The bulk modulus, Poisson's ratio, minimum optical phonon frequency and maximum zone-centre phonon frequency without LO shift of crystals that contain indium

What follows is a set of 7 crystals that contain indium, with the bulk modulus, Poisson's ratio, minimum optical phonon frequency and maximum zone-centre phonon frequency without LO shift of each worked out by calculation with MACE-MPA-0 in MACE 0.3.16.

| crystal | structure | bulk modulus (GPa) | Poisson's ratio | min. optical phonon at Γ (cm⁻¹) | max. phonon at Γ, no LO shift (cm⁻¹) |
|---|---|---|---|---|---|
| InFeH2O4 | Pm | 120.41 | 0.2662 | 119.3 | 2677.5 |
| In2Ni3Ag | P-6m2 | 91.07 | 0.3050 | 52.3 | 227.2 |
| InCuIr4O8 | F-43m | 133.26 | 0.4551 | 85.0 | 404.1 |
| AlGa3InSb5 | Imm2 | 47.93 | 0.2872 | 41.5 | 286.8 |
| Ti4In2CO | P-3m1 | 137.29 | 0.2976 | 60.1 | 520.3 |
| ZrIn3N4 | Pm-3m | 158.33 | 0.3082 | 79.1 | 386.5 |
| AlIn2As3 | Pm | 58.76 | 0.3194 | 43.0 | 325.6 |

The Poisson's ratio spans the range from 0.2662 for InFeH2O4 to 0.4551 for InCuIr4O8. As far as this table goes, the bulk modulus and the Poisson's ratio seem to be unrelated. It is worth remembering that such calculations say nothing about whether every one of these crystals can be synthesised. Some are known only as predictions.